With r2SCAN in the unnamed code, the density of states near the Fermi level, Poisson's ratio and Young's modulus were calculated for 9 crystals of three elements. The results are listed in the table.

```
crystal  structure  DOS within 0.2 eV of the Fermi level (states/eV per atom)  Poisson's ratio  Young's modulus (GPa)
AlCuRu2       Pmm2                                                      0.880           0.3491                  203.4
TiAlRu2    Heusler                                                      0.855           0.3058                  263.4
TaMoN         P3m1                                                      0.593           0.3556                  247.2
ZrNbSi2       R-3m                                                      0.544           0.3067                  155.1
Mo2SbAs      P-6m2                                                      0.497           0.2611                  245.9
AlCuPt        P3m1                                                      0.418           0.3453                  154.9
HfTiSi4       F222                                                      0.317           0.1867                  268.4
RuSiGe      P4/nmm                                                      0.273           0.2687                  228.1
Ta2NbC3     I4/mmm                                                      0.269           0.2093                  574.2
```

In most cases, a higher Poisson's ratio goes with a higher density of states near the Fermi level. Exceptions may occur. AlCuPt is an exception. Its Poisson's ratio is higher than that of TiAlRu2 (0.3453 against 0.3058). Yet its density of states near the Fermi level, 0.418 states/eV per atom, is lower than that of TiAlRu2, 0.855 states/eV per atom.